### Crystals of space group Cm that contain sulfur with their computed formation energy, mean nearest-neighbour distance and band gap

Here you will find 13 crystals of space group Cm that contain sulfur with their formation energy, mean nearest-neighbour distance and band gap, each value calculated using r2SCAN as implemented in VASP.

```
crystal          formation energy (eV/atom)  mean nearest-neighbour distance (Å)  band gap (eV)
Na4TiZn2SnSe6S2                     -1.0325                               2.5197            1.0
Ge3Sb2Te3SeS2                       -0.0874                               2.5923            0.5
Cu2SnS3                             -0.3623                               2.3046            0.0
MgZn2S3                             -1.1941                               2.3490            3.0
Ge3Sn2Se4S                          -0.2434                               2.5866            0.2
Zn4CdSeS4                           -0.9086                               2.3616            2.1
Cs2Y2Hg2Se3S3                       -1.4828                               2.7764            2.0
Cd6SeS5                             -0.7874                               2.5558            1.5
Mg4TeS3                             -1.4607                               2.4911            2.5
Hg5Se2S3                            -0.2096                               2.5874            0.0
SnPb2Te2S                           -0.4418                               2.9454            0.6
Zn4Te2SeS                           -0.6867                               2.4541            1.4
Mg2ZnCdSe2S2                        -1.0686                               2.6015            1.1
```

There is a general tendency for a larger band gap to go with a lower formation energy. Do not expect it to hold for every pair. Ge3Sb2Te3SeS2 runs against this trend. Its band gap is larger than that of Cu2SnS3 (0.5 eV against 0.0 eV), yet its formation energy is higher (-0.0874 eV/atom against -0.3623 eV/atom).

There is also an exception in MgZn2S3 relative to Cs2Y2Hg2Se3S3. Its band gap of 3.0 eV is larger than the 2.0 eV of Cs2Y2Hg2Se3S3, but its formation energy of -1.1941 eV/atom is higher than Cs2Y2Hg2Se3S3's -1.4828 eV/atom. At -0.0874 eV/atom, Ge3Sb2Te3SeS2 tops the table in formation energy, while Cs2Y2Hg2Se3S3 sits at the bottom with -1.4828 eV/atom.